Computed elastic constant C13 and effective electron mass for a set of crystals of space group P4/mmm

For 10 crystals of space group P4/mmm, the elastic constant C13 and effective electron mass were calculated with PBEsol, using VASP. The results are given in the table below.

```
crystal	C13 (GPa)	electron mass (mₑ)
ScH2F	9	0.931
BaHf2PbO6	90	0.654
BaSrF4	47	0.542
Y2ScAlO6	91	0.483
RbHf2InO6	48	0.435
Ba3ZnP2O	16	0.428
LuGa2BiO6	126	0.320
HfSnPb2O6	99	0.278
BaSn2PbO6	91	0.223
KLaSn2O6	93	0.210
```

At the upper end of the elastic constant C13 values is LuGa2BiO6, with 126 GPa. At the lower end is ScH2F, with 9 GPa. In most cases, a larger effective electron mass goes together with a lower elastic constant C13.

Comparing BaHf2PbO6 with Ba3ZnP2O shows an exception. The effective electron mass of BaHf2PbO6 is larger (0.654 mₑ against 0.428 mₑ), while its elastic constant C13 is higher (90 GPa against 16 GPa). Taking the 3 crystals that contain tin as one group, their mean elastic constant C13 is 94 GPa. The remaining crystals have a mean of 61 GPa.